**Calculated distance to the site's neighbours, change in volume per atom, maximum gap near the Fermi level and substitution energy of point defects in crystals that contain aluminium**

The table lists the distance to the site's neighbours, change in volume per atom, maximum gap near the Fermi level and substitution energy of 12 point defects in crystals that contain aluminium, calculated with PBEsol in the unnamed code.

| crystal | crystal structure | defect | mean distance to neighbours (Å) | change in volume (%) | max. gap near the Fermi level (eV) | substitution energy (eV) |
|---|---|---|---|---|---|---|
| AlN | wurtzite | Cl-doped, cell of 72 atoms | 2.386 | 2.39 | 3.778 | 7.44 |
| MgAl2O4 | spinel | Zn-doped, cell of 56 atoms | 2.040 | 0.83 | 4.502 | 6.09 |
| ScAlGa2O6 | R3 | Ge-doped, cell of 40 atoms | 2.015 | 2.15 | 3.300 | 5.51 |
| ScAlN2 | P3m1 | C-doped, cell of 36 atoms | 2.046 | 0.82 | 2.523 | 5.10 |
| AlGaInP3 | P3m1 | Hg-doped, cell of 24 atoms | 2.512 | 1.19 | 0.926 | 2.03 |
| Al2GaInN4 | Cm | Si-doped, cell of 32 atoms | 1.801 | 0.20 | 1.371 | 1.75 |
| LiZrAlPd | F-43m | Na-doped, cell of 32 atoms | 2.789 | 1.19 | 0.840 | 1.60 |
| Al2Ga4P5N | C2 | Zn-doped, cell of 36 atoms | 2.043 | -0.13 | 0.728 | 1.57 |
| AlGa2In3P6 | C2 | Hg-doped, cell of 36 atoms | 2.509 | -0.28 | 1.044 | 1.35 |
| AlGa5As3P3 | Cm | Ge-doped, cell of 36 atoms | 2.401 | 0.08 | 0.816 | 1.30 |
| Al8SbAs7 | C2 | Zn-doped, cell of 32 atoms | 2.474 | -0.28 | 1.106 | 1.07 |
| AlAgHg2S4 | I-42m | Pb-doped, cell of 40 atoms | 2.823 | 2.77 | 0.622 | 0.57 |

A larger maximum gap near the Fermi level tended to go with a higher substitution energy. Against this, Zn-doped Al8SbAs7 had a larger maximum gap near the Fermi level than Na-doped LiZrAlPd (1.106 eV and 0.840 eV), while its substitution energy was lower (1.07 eV and 1.60 eV). The largest maximum gap near the Fermi level in the table belonged to Zn-doped MgAl2O4 (4.502 eV), the smallest to Pb-doped AlAgHg2S4 (0.622 eV). Averaged over the 4 crystals that contain phosphorus, the maximum gap near the Fermi level was 0.879 eV, against 2.255 eV for the rest. Only neutral defects were considered, and the pure elements served as the reservoirs for exchanged atoms.